### Calculated Fermi velocity and density of states near the Fermi level for crystals of two elements

The rows hold 13 crystals of two elements. Their Fermi velocity and density of states near the Fermi level are calculated values, obtained with TPSS in Quantum ESPRESSO 7.5. Before these calculations, each structure was relaxed with PBEsol. Mean atomic mass comes from the formula alone, not from the calculations.

| crystal | mean Fermi velocity (×10⁵ m/s) | DOS within 0.2 eV of the Fermi level (states/eV per atom) | mean atomic mass (u) |
|---|---|---|---|
| NbRe3 (Cmmm) | 5.4 | 0.9 | 162.9 |
| CdAu (Pmma) | 11.6 | 0.3 | 154.7 |
| NbMo3 (Cmmm) | 7.2 | 0.5 | 95.2 |
| CoRh (Cmcm) | 2.7 | 1.1 | 80.9 |
| MoP (zinc blende) | 2.8 | 0.7 | 63.5 |
| MoP (WC type) | 6.3 | 0.4 | 63.5 |
| MoP (NiAs type) | 5.9 | 0.4 | 63.5 |
| CoSi (zinc blende) | 6.0 | 0.5 | 43.5 |
| AlNi (CsCl type) | 7.6 | 0.4 | 42.8 |
| FeSi (NiAs type) | 3.4 | 0.7 | 42.0 |
| CuO (zinc blende) | 2.8 | 1.1 | 39.8 |
| TiSi (rock salt) | 3.5 | 0.3 | 38.0 |
| Li3Ag (Fm-3m) | 7.8 | 0.4 | 32.2 |

CdAu has the highest Fermi velocity in the table, 11.6 ×10⁵ m/s. CoRh has the lowest Fermi velocity, 2.7 ×10⁵ m/s. Crystals with a higher Fermi velocity tend to have a lower density of states near the Fermi level. Compare NbMo3 with TiSi. The Fermi velocity is 7.2 ×10⁵ m/s for NbMo3 and 3.5 ×10⁵ m/s for TiSi. The density of states near the Fermi level is 0.5 states/eV per atom and 0.3 states/eV per atom. So NbMo3 has the higher Fermi velocity and yet the higher density of states near the Fermi level.